For 7 crystals that contain oxygen, I calculated the effective hole mass, band gap and volume per atom with r2SCAN as implemented in the unnamed code. The results are collected in the following table.

```
crystal           hole mass (mₑ)  band gap (eV)  volume per atom (Å³)
Zr3HfO8 (R-3m)             0.713            3.9                10.935
TaNbH2O6 (R3)              0.992            2.8                 8.977
CeSnO4 (P4/nmm)            1.350            1.3                12.180
ScAlIn2O6 (C2/m)           1.391            2.2                11.028
SnO2 (rutile)              1.426            1.8                12.087
ScGaB2O6 (R-3)             2.094            5.0                 9.278
Cd2BiSbO6 (R3)             2.188            2.1                13.665
```

ScGaB2O6 has the largest band gap in the table, at 5.0 eV, while the smallest band gap, 1.3 eV, belongs to CeSnO4. Looking at the volumes per atom and band gaps together, a larger volume per atom is mostly accompanied by a smaller band gap. The tendency does not hold for Zr3HfO8 and TaNbH2O6. The volume per atom of Zr3HfO8 is larger (10.935 Å³, against 8.977 Å³ for TaNbH2O6). Its band gap is larger (3.9 eV, against 2.8 eV). A similar volume per atom does not imply a similar band gap, as Zr3HfO8 and ScAlIn2O6 show: their volumes per atom are 10.935 Å³ and 11.028 Å³, their band gaps 3.9 eV and 2.2 eV.